**Films that contain cobalt: net spin moment per atom and density of states near the Fermi level**

I calculated the net spin moment per atom and density of states near the Fermi level of 19 films that contain cobalt with PBEsol, using FLEUR MaX-R8.1, and put the results in the table below.

| crystal | crystal structure | film | net moment per atom (μB) | DOS within 0.2 eV of the Fermi level (states/eV per atom) |
|---|---|---|---|---|
| Fe3Co(110) | P4/mmm | 7.9 Å | 2.4 | 0.811 |
| FeCo(010) | Cmmm | 10.0 Å | 2.2 | 0.915 |
| FeCo2Ru(001) | – | 8 Å, Ru at the surface | 1.8 | 1.079 |
| FeCoNi(0001) | – | 12 Å, Fe at the surface | 1.6 | 1.424 |
| FeCo2Ni2(100) | – | 11 Å, Co at the surface | 1.5 | 1.164 |
| CoO(001) | rock salt | 10.4 Å | 1.5 | 1.605 |
| FeCoNi2(110) | Pmmm | 4.0 Å | 1.4 | 1.014 |
| FeCoRu(010) | – | 8 Å, Ru at the surface | 1.4 | 1.296 |
| CoNi2(0001) | – | 12 Å, Ni at the surface | 1.0 | 1.278 |
| CoNiPt(0001) | – | 12 Å, Pt at the surface | 0.9 | 1.132 |
| CoNi4(001) | C2/m | 15.7 Å | 0.9 | 1.428 |
| CoRu(0001) | – | 8 Å, Co at the surface | 0.8 | 1.348 |
| CoCu(0001) | – | 8 Å, Cu at the surface | 0.8 | 0.529 |
| TiCo3(111) | Cu3Au type | 8.2 Å | 0.7 | 1.077 |
| Co2Cu3(0001) | – | 10 Å, Co at the surface | 0.7 | 0.922 |
| CoNi2Cu2Ru(100) | – | 12 Å, Ru at the surface | 0.5 | 1.006 |
| Zn2Co3Pt15(111) | – | 11 Å, Zn at the surface | 0.4 | 1.286 |
| CoW2(110) | – | 13 Å, Co at the surface | 0.3 | 1.196 |
| TiCoCu(001) | – | 9 Å, Co at the surface | 0.1 | 0.973 |

Of all the entries, Fe3Co(110) comes out with the largest net spin moment per atom (2.4 μB), while the smallest net spin moment per atom belongs to TiCoCu(001) (0.1 μB). In this set, the net spin moment per atom and the density of states near the Fermi level don't seem to be connected in any obvious way. Averaged over the 7 crystals that contain iron, the net spin moment per atom is 1.8 μB. For the rest it is 0.7 μB.